Computed volume per atom and density of crystals that contain lanthanum

This table collects calculated volume per atom and density for 12 crystals that contain lanthanum. The method throughout is PBEsol, and the program is VASP. The mean atomic mass is not a result of the calculations. It follows directly from the chemical formula.

<table>
<tr><th>crystal</th><th>structure</th><th>volume per atom (Å³)</th><th>mean atomic mass (u)</th><th>density (g/cm³)</th></tr>
<tr><td>LaB6</td><td>Pm-3m</td><td>10.1</td><td>29.1</td><td>4.80</td></tr>
<tr><td>LaH3</td><td>I4/mmm</td><td>10.4</td><td>35.5</td><td>5.68</td></tr>
<tr><td>LaAl2Si2</td><td>P-3m1</td><td>21.3</td><td>49.8</td><td>3.89</td></tr>
<tr><td>LaGaNi4</td><td>P-6m2</td><td>14.4</td><td>73.9</td><td>8.51</td></tr>
<tr><td>LaNi2As2</td><td>I4/mmm</td><td>16.8</td><td>81.2</td><td>8.05</td></tr>
<tr><td>LaRu3Si2</td><td>P6/mmm</td><td>16.4</td><td>83.0</td><td>8.43</td></tr>
<tr><td>LaZn2</td><td>Imma</td><td>21.2</td><td>89.9</td><td>7.04</td></tr>
<tr><td>La2Ni2I</td><td>P-6m2</td><td>24.9</td><td>104.4</td><td>6.97</td></tr>
<tr><td>LaAs</td><td>rock salt</td><td>28.5</td><td>106.9</td><td>6.22</td></tr>
<tr><td>LaNb2</td><td>cubic Laves</td><td>22.1</td><td>108.2</td><td>8.13</td></tr>
<tr><td>La2In8Rh</td><td>P4/mmm</td><td>24.4</td><td>118.1</td><td>8.03</td></tr>
<tr><td>LaBi</td><td>rock salt</td><td>35.2</td><td>173.9</td><td>8.21</td></tr>
</table>

As a rule, crystals with a larger volume per atom also have a higher mean atomic mass, though the tendency is not strict. LaAl2Si2 and LaRu3Si2 show an exception. The volume per atom is larger for LaAl2Si2 (21.3 Å³, against 16.4 Å³ for LaRu3Si2), yet the mean atomic mass of LaAl2Si2 is lower: 49.8 u against 83.0 u. The volume per atom ranges from 10.1 Å³ for LaB6 to 35.2 Å³ for LaBi.